# Outward shift of the neighbours and maximum shift of a host atom of point defects in crystals that contain oxygen

The following table gives calculated values for the outward shift of the neighbours and maximum shift of a host atom of 17 point defects in crystals that contain oxygen. All values come from PBE calculations performed in VASP.

| crystal | crystal structure | defect | mean outward shift of neighbours (Å) | max. shift of a host atom (Å) |
|---|---|---|---|---|
| MgZn4O5 | R3m | O vacancy (site 2 of 5), cell of 29 atoms | −0.18 | 0.245 |
| AlGa2InO6 | R3 | Al-on-In antisite, cell of 40 atoms | −0.18 | 0.252 |
| Hf3WO8 | Amm2 | O vacancy (site 6 of 6), cell of 23 atoms | −0.16 | 0.628 |
| ScInO3 | R32 | O vacancy (site 1 of 2), cell of 39 atoms | −0.08 | 0.314 |
| Zr2HfSiO8 | I-4 | O vacancy (3-fold site), cell of 23 atoms | −0.05 | 0.131 |
| TaAlPb2O6 | P4/mmm | Ta-on-Pb antisite, cell of 30 atoms | −0.03 | 0.452 |
| Y2Ti2O7 | Fd-3m | O vacancy (next to 4 Y), cell of 43 atoms | −0.01 | 0.072 |
| ZrHfO4 | P2_1/m | Zr-on-Hf antisite, cell of 24 atoms | 0.01 | 0.015 |
| AlGaIn2O6 | R3 | Ga-on-Al antisite, cell of 40 atoms | 0.06 | 0.071 |
| WO3 | ReO3 type | O vacancy, cell of 31 atoms | 0.10 | 0.104 |
| SiO2 | P4_2/mnm | Si vacancy, cell of 23 atoms | 0.12 | 0.147 |
| MgZnO2 | R-3m | Zn vacancy, cell of 27 atoms | 0.14 | 0.143 |
| AlGa3O6 | R3 | Ga vacancy (site 1 of 3), cell of 39 atoms | 0.17 | 0.346 |
| La2O3 | P6/mmm | La vacancy, cell of 29 atoms | 0.20 | 0.352 |
| CrO2 | P4_2/mnm | O vacancy, cell of 23 atoms | 0.20 | 0.301 |
| HfO2 | I4_1/amd | Hf vacancy, cell of 29 atoms | 0.21 | 0.271 |
| BiFeO3 | R3c | Bi vacancy, cell of 29 atoms | 0.25 | 0.372 |

The extremes of the maximum shift of a host atom in this set are the O vacancy in Hf3WO8, at 0.628 Å, and the Zr-on-Hf antisite in ZrHfO4, at 0.015 Å, the former being the largest and the latter the smallest. Knowing the maximum shift of a host atom of a crystal in the table gives little indication of its outward shift of the neighbours.